### Crystals that contain caesium: effective hole mass and effective electron mass

Calculations with TASK in GPAW 26.7.0 give the effective hole mass and effective electron mass of the 9 crystals that contain caesium listed here. The crystal structures had been relaxed with r2SCAN before these calculations. The mean atomic mass requires no calculation beyond the formula, so it is not a computed result.

\begin{tabular}{lrrrr}
\hline
crystal & structure & hole mass (mₑ) & mean atomic mass (u) & electron mass (mₑ) \\
\hline
CsGeI3 & cubic perovskite & 0.054 & 117.25 & 0.10 \\
CsPbBr3 & cubic perovskite & 0.210 & 115.96 & 0.25 \\
CsYHgSe3 & Cmcm & 0.608 & 109.89 & 0.40 \\
Cs2AgBiBr6 & Fm-3m & 0.395 & 106.21 & 0.31 \\
CsSnBr3 & cubic perovskite & 0.097 & 98.27 & 0.17 \\
CsMgSb & P4/nmm & 0.642 & 92.99 & 0.34 \\
CsGeBr3 & cubic perovskite & 0.082 & 89.05 & 0.15 \\
Cs2Mg2SbP & P4mm & 0.768 & 77.86 & 0.40 \\
CsGeCl3 & cubic perovskite & 0.104 & 62.38 & 0.19 \\
\hline
\end{tabular}

- Of the crystals in the table, Cs2Mg2SbP has the largest effective hole mass at 0.768 mₑ, and CsGeI3 has the smallest, at 0.054 mₑ.
- Crystals with a larger effective electron mass tend to have a larger effective hole mass as well.
- One counterexample is CsYHgSe3, whose effective electron mass of 0.40 mₑ is larger than that of CsMgSb (0.34 mₑ), although its effective hole mass, 0.608 mₑ, is smaller than the 0.642 mₑ of CsMgSb.
- Along CsGeBr3 0.082 mₑ, CsSnBr3 0.097 mₑ, CsPbBr3 0.210 mₑ, one element changes down a single group, and each step brings a larger value of the effective hole mass.

Some of the crystals considered here exist only on paper, and calculations like these do not show whether all of them can be made.